# Computed work function and density of states near the Fermi level across films with (0001) faces

The table lists the work function and density of states near the Fermi level of 7 films with (0001) faces, calculated with PBE in GPAW.

<table>
<tr><th>crystal</th><th>crystal structure</th><th>film</th><th>work function (eV)</th><th>DOS within 0.2 eV of the Fermi level (states/eV per atom)</th></tr>
<tr><td>Co3W(0001)</td><td>P6_3/mmc</td><td>6.1 Å</td><td>5.0</td><td>1.0</td></tr>
<tr><td>HfPd3(0001)</td><td>P6_3/mmc</td><td>20.9 Å</td><td>4.8</td><td>0.1</td></tr>
<tr><td>InAg2(0001)</td><td>–</td><td>8 Å, Ag at the surface</td><td>4.2</td><td>0.4</td></tr>
<tr><td>Zn(0001)</td><td>hcp</td><td>14.8 Å</td><td>4.1</td><td>0.2</td></tr>
<tr><td>Hf5Sn6Pb4(0001)</td><td>–</td><td>13 Å, Pb at the surface</td><td>3.9</td><td>0.7</td></tr>
<tr><td>Pb(0001)</td><td>hcp</td><td>17.9 Å</td><td>3.8</td><td>0.5</td></tr>
<tr><td>NbC(0001)</td><td>P6_3/mmc</td><td>8.9 Å</td><td>3.7</td><td>0.4</td></tr>
</table>

Of all crystals listed, Co3W(0001) has the largest work function (5.0 eV), while NbC(0001) has the smallest work function (3.7 eV). We find no clear link between the density of states near the Fermi level and the work function in this set.